Crystals of space group R-3m and their calculated basal-plane Drude plasma energy, lattice parameter a and density

Listed below are the basal-plane Drude plasma energy, lattice parameter a and density of 10 crystals of space group R-3m, as calculated in VASP 6.6.1 with PBE+D3(BJ). The mean atomic mass requires no calculation. It is obtained from the formula of each crystal.

\begin{tabular}{lrrrr}
\hline
crystal & basal-plane Drude plasma energy (eV) & a (Å) & density (g/cm³) & mean atomic mass (u) \\
\hline
TaSe2 & 5.23 & 3.4314 & 8.7 & 113 \\
NbSe2 & 4.94 & 3.4155 & 6.5 & 84 \\
TaS2 & 5.69 & 3.3284 & 7.2 & 82 \\
TaO2 & 5.38 & 3.0428 & 9.5 & 71 \\
VSe2 & 3.98 & 3.2813 & 6.0 & 70 \\
MoCl & 3.72 & 2.9752 & 6.4 & 66 \\
ZrF & 1.78 & 3.2603 & 5.5 & 55 \\
ScCl & 1.96 & 3.4609 & 2.9 & 40 \\
Ca2P & 2.38 & 4.1619 & 1.9 & 37 \\
Ca2N & 3.17 & 3.5672 & 2.3 & 31 \\
\hline
\end{tabular}

A tendency can be observed for the density to be higher in crystals whose basal-plane Drude plasma energy is higher, though not without exceptions. Ca2P departs from this tendency: its basal-plane Drude plasma energy is higher than that of ZrF (2.38 eV against 1.78 eV), yet its density is lower (1.9 g/cm³ against 5.5 g/cm³).